Calculated values: distance to the site's neighbours and change in volume per atom of silicon-doped crystals that contain phosphorus

This table covers 6 silicon-doped crystals that contain phosphorus. Their distance to the site's neighbours and change in volume per atom were obtained from calculations with PET-OMat-S+D3(BJ) in UPET.

```
crystal     crystal structure                      defect  mean distance to neighbours (Å)  change in volume (%)
AlBPN                   P-6m2  Si-doped, cell of 36 atoms                            1.706                 -2.48
CdGeP2                  I-42d  Si-doped, cell of 40 atoms                            2.253                 -0.64
AlGa5As3P3                 Cm  Si-doped, cell of 36 atoms                            2.355                 -0.13
Ga7As2P5                  R3m  Si-doped, cell of 42 atoms                            2.367                  0.54
AlGa4P5                   R3m  Si-doped, cell of 30 atoms                            2.379                  0.96
AlBP2                    P3m1  Si-doped, cell of 36 atoms                            2.298                  2.43
```

Of all entries, the largest distance to the site's neighbours belongs to Si-doped AlGa4P5 (2.379 Å) and the smallest distance to the site's neighbours to Si-doped AlBPN (1.706 Å). Crystals with a larger change in volume per atom generally have a larger distance to the site's neighbours as well. One departure from the trend concerns Si-doped AlBP2 and Si-doped Ga7As2P5. The change in volume per atom is 2.43 % for Si-doped AlBP2 and 0.54 % for Si-doped Ga7As2P5, while the distance to the site's neighbours is 2.298 Å and 2.367 Å respectively, so the distance to the site's neighbours of Si-doped AlBP2 is smaller. Averaged over the 3 crystals that contain gallium, the distance to the site's neighbours is 2.367 Å, compared with 2.086 Å for the remaining entries.